**Films with (110) faces: electron affinity, minimum direct gap and ionisation energy**

For 9 films with (110) faces I computed the electron affinity, minimum direct gap and ionisation energy using WC as implemented in SIESTA 5.4.2. The values are collected below. Before these calculations I relaxed the structures with PBEsol.

| crystal | crystal structure | film | electron affinity (eV) | minimum direct gap (eV) | ionisation energy (eV) |
|---|---|---|---|---|---|
| ScPdSb(110) | half-Heusler | 8.9 Å | 3.54 | 0.151 | 3.685 |
| Sc3In2N5(110) | C2/m | 9.1 Å | 2.97 | 0.749 | 3.719 |
| TiPdSi(110) | half-Heusler | 10.3 Å | 3.74 | 0.199 | 3.908 |
| InAs(110) | zinc blende | 6.5 Å | 4.48 | 0.983 | 4.886 |
| In2PN(110) | Pmc2_1 | 13.3 Å | 4.54 | 0.634 | 5.081 |
| ZrHfO4(110) | I4_1/a | 5.4 Å | 2.26 | 2.851 | 5.110 |
| AlAs(110) | zinc blende | 14.1 Å | 4.49 | 1.329 | 5.265 |
| Ge3Sn(110) | C2/m | 4.0 Å, H-capped | 3.04 | 2.306 | 5.347 |
| GaN(110) | zinc blende | 11.3 Å | 4.10 | 1.659 | 5.728 |

There is a tendency for the ionisation energy to be higher in crystals whose minimum direct gap is larger, but it does not hold for every pair. An exception I find is ZrHfO4(110), whose minimum direct gap (2.851 eV) is larger than that of GaN(110) (1.659 eV) while its ionisation energy (5.110 eV) is lower than that of GaN(110) (5.728 eV). The largest minimum direct gap here belongs to ZrHfO4(110), at 2.851 eV. At the other end is ScPdSb(110), with 0.151 eV.